This table brings together the Young's modulus, transverse speed of sound, longitudinal speed of sound and bulk modulus of 13 crystals that contain tin. The numbers come from calculations with MACE-MPA-0 in MACE.

\begin{tabular}{lrrrrr}
\hline
crystal & structure & Young's modulus (GPa) & transverse speed of sound (km/s) & longitudinal speed of sound (km/s) & bulk modulus (GPa) \\
\hline
Si7SnC8 & P3m1 & 339.11 & 6.1 & 10.149 & 203.6 \\
ZrGe2SnO8 & P-1 & 287.06 & 4.2 & 7.493 & 210.6 \\
HfSiGeSnO8 & Pmmm & 268.48 & 4.0 & 7.113 & 197.6 \\
SiSn3O8 & P2 & 244.86 & 3.8 & 7.162 & 201.2 \\
CuSnO3 & Pca2\_1 & 153.06 & 2.9 & 5.559 & 131.2 \\
MgZn3Sn2O8 & R-3m & 143.77 & 3.0 & 6.178 & 151.8 \\
Ba2TaSnO6 & R-3m & 134.44 & 2.8 & 4.627 & 81.7 \\
Si5SnC2 & Cm & 128.70 & 3.7 & 6.638 & 98.3 \\
ZrSnC2 & P3m1 & 115.49 & 2.7 & 5.758 & 142.1 \\
Sn3N4 & I-43d & 106.33 & 2.5 & 5.101 & 111.3 \\
Ge7Sn & Cm & 94.02 & 2.7 & 4.716 & 67.0 \\
Cu2HgSnSe2S2 & Fmm2 & 48.44 & 1.7 & 3.644 & 53.9 \\
Li2CoSnS4 & I-42m & 43.20 & 2.3 & 4.358 & 37.8 \\
\hline
\end{tabular}

Sorting the table by transverse speed of sound shows that the Young's modulus mostly increases along with it, in the sense that a higher transverse speed of sound tends to go with a higher Young's modulus. Compare Si5SnC2 with CuSnO3: the transverse speed of sound is higher for Si5SnC2 (3.7 km/s against 2.9 km/s), while the Young's modulus is lower (128.70 GPa against 153.06 GPa). The calculations cover every crystal listed, but they don't show whether each one can be made, and some exist only on paper so far.